Values for net spin moment per atom and density of 17 crystals of three elements come from PBEsol calculations run in VASP.

```json
[
  {"crystal": "Co2Ir2Ru", "structure": "I4/mmm", "net moment per atom (μB)": 0.629, "density (g/cm³)": 16.0},
  {"crystal": "FePd6Pt", "structure": "P4/mmm", "net moment per atom (μB)": 0.619, "density (g/cm³)": 12.9},
  {"crystal": "HfVN2", "structure": "Imm2", "net moment per atom (μB)": 0.169, "density (g/cm³)": 10.5},
  {"crystal": "CrPbO3", "structure": "cubic perovskite", "net moment per atom (μB)": 0.400, "density (g/cm³)": 9.1},
  {"crystal": "Fe3Co2Ni", "structure": "P2/m", "net moment per atom (μB)": 1.976, "density (g/cm³)": 8.7},
  {"crystal": "MnBiO3", "structure": "R3", "net moment per atom (μB)": 0.200, "density (g/cm³)": 8.7},
  {"crystal": "Co2SiGe", "structure": "Pmma", "net moment per atom (μB)": 0.223, "density (g/cm³)": 7.7},
  {"crystal": "TlCuF4", "structure": "R-3m", "net moment per atom (μB)": 0.073, "density (g/cm³)": 7.4},
  {"crystal": "ZnCuO2", "structure": "R-3m", "net moment per atom (μB)": 0.249, "density (g/cm³)": 7.0},
  {"crystal": "LaCrO3", "structure": "R-3c", "net moment per atom (μB)": 0.000, "density (g/cm³)": 7.0},
  {"crystal": "SrRuO3", "structure": "P4/mbm", "net moment per atom (μB)": 0.343, "density (g/cm³)": 6.6},
  {"crystal": "Co2PCl", "structure": "P3m1", "net moment per atom (μB)": 0.500, "density (g/cm³)": 5.5},
  {"crystal": "KGdTe2", "structure": "R-3m", "net moment per atom (μB)": 1.750, "density (g/cm³)": 5.4},
  {"crystal": "SrMn4O8", "structure": "R-3m", "net moment per atom (μB)": 0.769, "density (g/cm³)": 4.5},
  {"crystal": "MnInCl3", "structure": "R3m", "net moment per atom (μB)": 1.000, "density (g/cm³)": 3.8},
  {"crystal": "Li6CoSb2", "structure": "P-62m", "net moment per atom (μB)": 0.087, "density (g/cm³)": 3.7},
  {"crystal": "LiMnF3", "structure": "cubic perovskite", "net moment per atom (μB)": 0.000, "density (g/cm³)": 2.9}
]
```

Here the density and the net spin moment per atom look unrelated.